We calculated the outward shift of the neighbours and maximum atomic spin moment of 9 point defects in crystals that contain oxygen with PBEsol in the unnamed code and list the results below.

```
crystal     crystal structure                                            defect  mean outward shift of neighbours (Å)  max. spin moment of an atom (μB)
MgCdSiSnO6                 R3               Cd-on-Sn antisite, cell of 70 atoms                                   0.1                             0.209
GaCuW2O8                   P2  Cu-on-W antisite (6-fold site), cell of 24 atoms                                   0.1                             0.712
LuGaO3                     Cm        Ga vacancy (4-fold site), cell of 29 atoms                                   0.3                             0.459
ZnCoO2                  P-4m2               Co-on-Zn antisite, cell of 32 atoms                                   0.0                             2.095
NbVO4                  I4_1md                V-on-Nb antisite, cell of 36 atoms                                   0.0                             1.289
Sr2VO4                 I4/mmm                       V vacancy, cell of 34 atoms                                   0.2                             0.000
Sc2Si2O7                 C2/m                      Sc vacancy, cell of 32 atoms                                   0.4                             0.381
Lu2O3                    Ia-3        Lu vacancy (site 2 of 2), cell of 39 atoms                                   0.3                             0.167
BaMnO3       cubic perovskite                      Ba vacancy, cell of 39 atoms                                   0.0                             2.005
```

The maximum atomic spin moment ranges from 0.000 μB for the V vacancy in Sr2VO4 to 2.095 μB for the Co-on-Zn antisite in ZnCoO2. Crystals with a larger maximum atomic spin moment tend to have a smaller outward shift of the neighbours. One departure from this trend concerns the Sc vacancy in Sc2Si2O7 and the V vacancy in Sr2VO4. Although the maximum atomic spin moment of the Sc vacancy in Sc2Si2O7 is larger (0.381 μB versus 0.000 μB), its outward shift of the neighbours is larger (0.4 Å versus 0.2 Å).